Below are the layer spacing and interlayer binding energy of 9 sheets that contain tellurium. None of these numbers comes from experiment. They were all calculated in Quantum ESPRESSO 7.5 at the rev-vdW-DF2 level.

```
crystal,form,layer spacing (Å),binding energy of the two layers (J/m²)
PbBi2Te4,"parallel, Te over Te",15.277,0.1707
GeBi2Te4,"parallel, Te over Bi",14.155,0.2942
GaInTe2,"parallel, Te over a hollow",8.662,0.2417
MoTe2,"parallel, Te over Te",7.823,0.2075
WTe2,"parallel, Te over a hollow",7.114,0.3340
PtTe,"turned 180°, Te over Pt",7.044,0.5270
MoTeSe,"parallel, Te over a hollow",6.784,0.3476
SnTeS,"parallel, Te over Sn",6.370,0.3165
CoTe2,"parallel, Te over Co",5.990,0.5084
```

Now compare interlayer binding energy and layer spacing. Crystals with a higher interlayer binding energy mostly have a smaller layer spacing. This is a tendency, not a strict rule. The trend does not hold for every pair. Compare GeBi2Te4 with MoTe2. The interlayer binding energy of GeBi2Te4 is 0.2942 J/m², that of MoTe2 is 0.2075 J/m². But the layer spacing of GeBi2Te4 is larger, at 14.155 Å against 7.823 Å. We see the same kind of exception for PtTe and SnTeS. The interlayer binding energy is higher for PtTe (0.5270 J/m²) than for SnTeS (0.3165 J/m²). The layer spacing does not follow. It is larger for PtTe (7.044 Å) than for SnTeS (6.370 Å). For PtTe the interlayer binding energy is 0.5270 J/m². No crystal in the table goes above that. For PbBi2Te4 it is 0.1707 J/m², and none goes below.